### Table of mean nearest-neighbour distance and formation energy: crystals that contain germanium

The table lists the mean nearest-neighbour distance and formation energy of 10 crystals that contain germanium, calculated with PBE in CP2K. No calculation enters the mean atomic mass, which the formula alone fixes.

```
crystal            mean nearest-neighbour distance (Å)  mean atomic mass (u)  formation energy (eV/atom)
GePbTeS (Pmmn)                                   2.891                   110                       −0.28
Ge3SnPb4 (R3m)                                   2.784                   146                        0.21
SiGeSn2 (P-4m2)                                  2.658                    85                        0.12
Ge3Sn (P-4m2)                                    2.571                    84                        0.05
InGeB (P6_3/mmc)                                 2.499                    66                        0.43
Si5GeSn2 (Cmm2)                                  2.468                    56                        0.13
CoPtSi2Ge2 (R-3m)                                2.400                    76                       −0.26
Co3RuSi2Ge2 (Cm)                                 2.370                    60                       −0.25
MgSi2GeP4 (I-4)                                  2.347                    35                       −0.17
ZrGeO4 (Pmn2_1)                                  1.969                    38                       −2.38
```

At 2.891 Å, the mean nearest-neighbour distance of GePbTeS is the largest in the set, and at 1.969 Å, that of ZrGeO4 is the smallest. Crystals with a larger mean nearest-neighbour distance mostly have a higher mean atomic mass as well. Compare GePbTeS with Ge3SnPb4: the mean nearest-neighbour distance is 2.891 Å against 2.784 Å, while the mean atomic mass is 110 u against 146 u, so GePbTeS has the lower mean atomic mass despite the larger mean nearest-neighbour distance.